## Zinc vacancies: maximum shift of a host atom, defect formation energy and outward shift of the neighbours

The table lists the maximum shift of a host atom, defect formation energy and outward shift of the neighbours of 11 zinc vacancies. All values were calculated with PBEsol in VASP 6.6.1.

| crystal | crystal structure | defect | max. shift of a host atom (Å) | defect formation energy (eV) | mean outward shift of neighbours (Å) |
|---|---|---|---|---|---|
| Zn2SiO4 | I-42d | Zn vacancy, cell of 27 atoms | 0.12 | 6.434 | 0.1 |
| ZnCdSn2O6 | R3 | Zn vacancy, cell of 39 atoms | 0.15 | 6.200 | 0.1 |
| MgZn3O4 | Amm2 | Zn vacancy (site 1 of 2), cell of 31 atoms | 0.23 | 5.763 | 0.2 |
| Zn5CdO6 | R3 | Zn vacancy (site 3 of 3), cell of 23 atoms | 0.50 | 5.490 | 0.2 |
| ZnS | P6_3mc | Zn vacancy (site 1 of 2), +1.6% biaxial strain in the (0001) plane, cell of 31 atoms | 0.08 | 4.110 | 0.0 |
| Mg3Zn3Se5O | R3 | Zn vacancy (site 1 of 3), cell of 23 atoms | 0.24 | 3.379 | -0.1 |
| Zn4SeS3 | P3m1 | Zn vacancy (site 4 of 4), cell of 31 atoms | 0.16 | 3.169 | -0.1 |
| ZnHgSeS | R3m | Zn vacancy, cell of 27 atoms | 0.29 | 2.387 | 0.0 |
| Zn3CdTe4 | P3m1 | Zn vacancy (site 2 of 3), cell of 31 atoms | 0.22 | 2.154 | -0.2 |
| ZnCu2GeS4 | I-42m | Zn vacancy, cell of 31 atoms | 0.15 | 2.079 | -0.1 |
| ZnTe | P6_3mc | Zn vacancy (site 1 of 3), cell of 35 atoms | 0.22 | 1.407 | -0.2 |

The maximum shift of a host atom of the Zn vacancy in Zn5CdO6 is the largest in this set, at 0.50 Å. At the other end, the Zn vacancy in ZnS has a maximum shift of a host atom of 0.08 Å. Knowing the defect formation energy of a crystal in this table does not help predict its maximum shift of a host atom.